**Minimum optical phonon frequency, lattice parameter a and minimum direct gap for a set of crystals of space group P-3m1 that contain sulfur**

Listed here are the minimum optical phonon frequency, lattice parameter a and minimum direct gap of 11 crystals of space group P-3m1 that contain sulfur. All values were obtained from rev-vdW-DF2 calculations run in VASP.

```
crystal      min. optical phonon at Γ (cm⁻¹)  a (Å)  minimum direct gap (eV)
BeS                                      162   3.47                      4.7
BS                                       202   3.05                      3.2
Sr2MgS3                                   91   4.06                      3.0
Mg2Al2Te2S3                               32   3.95                      2.6
Mg2Ga2Te2S3                               30   3.96                      1.8
Mg2Sc2Te2S3                              -36   4.00                      1.7
CdZnS2                                   -54   4.19                      1.3
Mg2In2Te2S3                               20   4.07                      1.3
MgPb2S3                                   51   4.01                      0.9
ZnHgS2                                    19   4.16                      0.5
HfTiS4                                    33   3.51                      0.4
```

A larger lattice parameter a mostly goes together with a lower minimum optical phonon frequency in this table. Exceptions exist, such as Sr2MgS3 compared with Mg2Al2Te2S3. The lattice parameter a of Sr2MgS3 (4.06 Å) is larger than that of Mg2Al2Te2S3 (3.95 Å), but its minimum optical phonon frequency (91 cm⁻¹) is higher than 32 cm⁻¹. The lowest minimum optical phonon frequency is obtained for CdZnS2 (-54 cm⁻¹) and the highest minimum optical phonon frequency for BS (202 cm⁻¹).

For the phonon frequencies in the table, the convention is followed that imaginary values are given as negative. An imaginary frequency shows that this form of the structure is not stable. It cannot be concluded from such calculations that every one of these crystals can be synthesised. Some are known only as hypothetical structures.